# Elemental crystals: elastic constant C11, elastic constant C13, Debye temperature and minimum optical phonon frequency

For 6 elemental crystals, the table gives the elastic constant C11, elastic constant C13, Debye temperature and minimum optical phonon frequency that LDA calculations in CP2K yield.

```
crystal  structure  C11 (GPa)  C13 (GPa)  elastic Debye temperature (K)  min. optical phonon at Γ (cm⁻¹)
Si             R-3        194      44.89                         636.28                           131.02
Co             hcp        445     146.56                         557.20                           167.16
Ge        I4_1/amd        155      45.81                         374.08                            72.95
Al             hcp        127      57.42                         355.34                           146.55
Te          P3_221         60      35.77                         202.55                            79.67
Te          P3_121         59      35.56                         200.53                            79.66
```

The elastic constant C13 ranges from 35.56 GPa for Te (P3_121) to 146.56 GPa for Co. As a rule, the elastic constant C13 is higher where the elastic constant C11 is higher. The tendency does not hold for Si and Al. Although Si has a higher elastic constant C11 (194 GPa against 127 GPa), its elastic constant C13 is lower than that of Al (44.89 GPa against 57.42 GPa).